### Crystals of space group C2/m: volumes per atom

Below are 7 crystals of space group C2/m with their volumes per atom, calculated with PET-OMat-S using UPET. Unlike the other columns, the mean atomic mass needs no calculation. The formula gives it.

| crystal | volume per atom (Å³) | mean atomic mass (u) |
|---|---|---|
| Li2IrO3 | 13.228 | 42.35 |
| W2As3 | 17.784 | 118.49 |
| BaSb2 | 37.495 | 126.95 |
| Al4Ni | 14.734 | 33.32 |
| MgPb | 26.809 | 115.75 |
| AgPS3 | 24.935 | 47.00 |
| GaInSbAs | 23.748 | 95.31 |

The range of volume per atom runs from 13.228 Å³ for Li2IrO3 up to 37.495 Å³ for BaSb2. The mean atomic mass mostly goes up with the volume per atom. AgPS3 and W2As3 run the other way. The volume per atom of AgPS3, at 24.935 Å³, is larger than the 17.784 Å³ of W2As3, yet the mean atomic mass of AgPS3 is lower, at 47.00 u against 118.49 u.